Calculated with PBEsol in the unnamed plane-wave code, the electron affinity, minimum direct gap and surface energy of 13 films that contain zinc are listed here.

| crystal | crystal structure | film | electron affinity (eV) | minimum direct gap (eV) | surface energy (J/m²) |
|---|---|---|---|---|---|
| MgZnO2(11-20) | P3m1 | 9.8 Å | 3.7 | 2.1 | 1.23 |
| Mg2Zn3CdO6(10-10) | P31m | 14.9 Å | 4.3 | 1.4 | 1.17 |
| ZnO(110) | P4_2/mnm | 9.8 Å | 4.8 | 1.1 | 1.02 |
| ZnS(11-20) | P6_3mc | 9.5 Å | 3.6 | 2.5 | 0.51 |
| MgZnSe2(10-10) | R-3m | 5.5 Å | 4.2 | 1.1 | 0.45 |
| ZnSe(11-20) | wurtzite | 6.0 Å | 3.6 | 2.3 | 0.39 |
| Zn2SeS(11-20) | P3m1 | 9.7 Å | 3.7 | 2.2 | 0.39 |
| Zn4Se3S(11-20) | R3m | 3.9 Å | 3.3 | 2.5 | 0.35 |
| MgZnTe2(110) | I-42d | 15.5 Å | 3.5 | 2.0 | 0.35 |
| Zn4CdTe4Se(100) | Imm2 | 8.6 Å | 3.6 | 1.7 | 0.33 |
| Zn3Hg2SeS4(11-20) | R3m | 7.9 Å | 4.4 | 1.4 | 0.29 |
| Zn2CdHg2Te5(010) | Imm2 | 6.7 Å | 3.9 | 1.0 | 0.26 |
| ZnCdTe2(11-20) | P3m1 | 11.0 Å | 3.7 | 1.6 | 0.23 |

Of all entries, ZnO(110) has the largest electron affinity (4.8 eV) and Zn4Se3S(11-20) the smallest (3.3 eV). Broadly, minimum direct gap falls as electron affinity rises. The tendency fails for Zn2SeS(11-20) and Zn4CdTe4Se(100): electron affinity 3.7 eV against 3.6 eV, minimum direct gap 2.2 eV against 1.7 eV. The crystal with the larger electron affinity, Zn2SeS(11-20), has the larger minimum direct gap. The tendency likewise fails for Zn3Hg2SeS4(11-20) against Zn2CdHg2Te5(010): a larger electron affinity (4.4 eV against 3.9 eV) goes with a larger minimum direct gap (1.4 eV against 1.0 eV). The electron affinity averages 4.3 eV among the 3 crystals that contain oxygen and 3.8 eV among the rest.